**Minimum direct gaps of crystals of space group I-42d**

The table lists the minimum direct gaps of 10 crystals of space group I-42d, calculated with LDA in Quantum ESPRESSO. Structures used here come from an earlier relaxation with PBEsol. No calculation is needed for the mean atomic mass, which follows from the formula.

```
crystal  mean atomic mass (u)  minimum direct gap (eV)
MgGeAs2                 61.69                    0.555
AlAgSe2                 73.20                    0.939
InBN2                   38.41                    1.950
MgZnO2                  30.42                    1.982
ScInN2                  46.95                    2.342
MgGeN2                  31.24                    2.642
Zn2SiO4                 31.83                    2.815
GeO2                    34.88                    3.935
SiO2                    20.03                    5.609
LiBO2                   12.44                    7.172
```

LiBO2 has the largest minimum direct gap, 7.172 eV, while MgGeAs2 has the smallest, 0.555 eV. A higher mean atomic mass is, as a rule, accompanied by a smaller minimum direct gap. The tendency does not hold for GeO2 and MgZnO2. Although the mean atomic mass of GeO2, 34.88 u, is higher than that of MgZnO2, 30.42 u, its minimum direct gap of 3.935 eV is larger than the 1.982 eV of MgZnO2. Of the crystals, 5 contain oxygen. Their mean minimum direct gap is 4.303 eV, compared with 1.686 eV for the remainder.